The elastic constant C44, Poisson's ratio and Debye temperature shown here for 10 crystals that contain tungsten were not measured but calculated, with PET-OMat-S as implemented in UPET.

| crystal | structure | C44 (GPa) | Poisson's ratio | elastic Debye temperature (K) |
|---|---|---|---|---|
| Al10CuW | R-3 | 20 | 0.365 | 347 |
| WMoSi2C4 | P3m1 | 38 | 0.350 | 477 |
| ZnWPb2O6 | Fm-3m | 51 | 0.364 | 294 |
| TaW | CsCl type | 60 | 0.372 | 251 |
| Li12WMoN8 | P-4m2 | 69 | 0.158 | 683 |
| W2TeO9 | P4/mmm | 73 | 0.220 | 622 |
| W2MoO9 | P4/mmm | 74 | 0.244 | 639 |
| K2ZrWO6 | P4/mmm | 75 | 0.232 | 576 |
| TiWC | P3m1 | 88 | 0.290 | 455 |
| MgWN2 | P6_3/mmc | 159 | 0.202 | 674 |

A tendency was apparent for the Poisson's ratio to be lower in crystals whose Debye temperature was higher. A comparison of Al10CuW and ZnWPb2O6 gave a contrary result: Al10CuW had a higher Debye temperature (347 K, against 294 K for ZnWPb2O6), but its Poisson's ratio was higher (0.365, against 0.364). Of the crystals in the table, TaW had the highest Poisson's ratio, at 0.372, and Li12WMoN8 the lowest, at 0.158.